The following table gathers calculated values of the minimum direct gap and minimum optical phonon frequency for 9 crystals of space group R-3m that contain sulfur. All of them come from LDA calculations carried out in CP2K 2026.2.

```
crystal,minimum direct gap (eV),min. optical phonon at Γ (cm⁻¹)
KLaS2,2.502,104
InTlS2,0.913,49
RbLaS2,2.449,76
TiSn3S8,0.269,-69
As2Te2S,0.589,55
RbScS2,2.316,95
GaS,1.403,75
RbYS2,2.661,86
In2S3,0.734,-85
```

As a rule, crystals with a larger minimum direct gap also tend to have a higher minimum optical phonon frequency, though the tendency is not strict. One exception is InTlS2: its minimum direct gap of 0.913 eV is larger than that of As2Te2S (0.589 eV), but its minimum optical phonon frequency, 49 cm⁻¹, is lower than the 55 cm⁻¹ of As2Te2S. If we separate out the 3 crystals that contain rubidium, their mean minimum direct gap comes to 2.475 eV, while the rest average 1.068 eV.

One point about the table is easily missed by newcomers: a negative frequency denotes an imaginary one, and an imaginary frequency means the structure cannot be stable in this form.